Below are calculated values for 12 crystals that contain chromium. The table gives the volume per atom, formation energy and net spin moment per atom, computed with PBE+U in VASP. Unlike the other columns, the mean atomic mass was not calculated. It is taken from the formula.

\begin{tabular}{lrrrr}
\hline
crystal & volume per atom (Å³) & formation energy (eV/atom) & net moment per atom (μB) & mean atomic mass (u) \\
\hline
BaCrF5 (P2\_12\_12\_1) & 15.17 & -3.60 & 0.429 & 40.6 \\
Cr3Te2O10 (P-1) & 11.80 & -1.76 & 0.400 & 38.1 \\
Sr2Cr2CdO7 (C2/c) & 16.35 & -2.32 & 0.333 & 42.0 \\
MgCrFe4O8 (Imm2) & 11.33 & -1.90 & 0.286 & 30.5 \\
SrCr2P2O10 (Fddd) & 11.62 & -2.61 & 0.267 & 27.6 \\
BaCrB3O7 (Cmme) & 9.83 & -2.89 & 0.250 & 27.8 \\
Sr3CrO5 (I4/mcm) & 15.36 & -2.81 & 0.222 & 43.9 \\
Cr3CoAg4O8 (C2/m) & 12.20 & -1.52 & 0.187 & 48.4 \\
Ba3SrCrO6 (C2/c) & 16.87 & -2.81 & 0.182 & 58.9 \\
Li3Cr2AuO6 (C2/m) & 9.90 & -1.86 & 0.000 & 34.8 \\
ZnCrCoO4 (Imma) & 10.27 & -1.88 & 0.000 & 34.3 \\
Sr5Cr2SbO10 (I4/mmm) & 14.43 & -2.66 & 0.000 & 45.8 \\
\hline
\end{tabular}

In this table, the net spin moment per atom and the mean atomic mass show no clear relation.